Calculations with PET-OMat-S in UPET 0.3.1 give the maximum zone-centre phonon frequency without LO shift, density and minimum optical phonon frequency of the 8 crystals of space group Pmm2 listed here.

| crystal | max. phonon at Γ, no LO shift (cm⁻¹) | density (g/cm³) | min. optical phonon at Γ (cm⁻¹) |
|---|---|---|---|
| TiRuBi2O6 | 669 | 8.4 | -174.5 |
| Ta3NbC4 | 663 | 12.2 | 86.6 |
| MgCdPCl | 385 | 3.1 | 54.7 |
| MnFe2Co7Pt2 | 278 | 11.2 | 81.0 |
| InCu6Sn | 227 | 8.3 | -44.4 |
| NiCuAgSn | 203 | 9.4 | 49.4 |
| TaNbRhRu5 | 197 | 12.4 | 104.2 |
| YHf2Nb | 156 | 9.7 | -38.3 |

Among these crystals, the minimum optical phonon frequency is highest for TaNbRhRu5 and lowest for TiRuBi2O6, at 104.2 cm⁻¹ and -174.5 cm⁻¹ respectively. The density generally follows the minimum optical phonon frequency. A higher minimum optical phonon frequency usually comes with a higher density, though not in every case. MgCdPCl and TiRuBi2O6 go against this tendency. The minimum optical phonon frequency of MgCdPCl is higher (54.7 cm⁻¹ against -174.5 cm⁻¹), while its density is lower: 3.1 g/cm³ against 8.4 g/cm³. When a phonon frequency in the table is negative, it is in fact imaginary, and the structure cannot be stable in the form shown.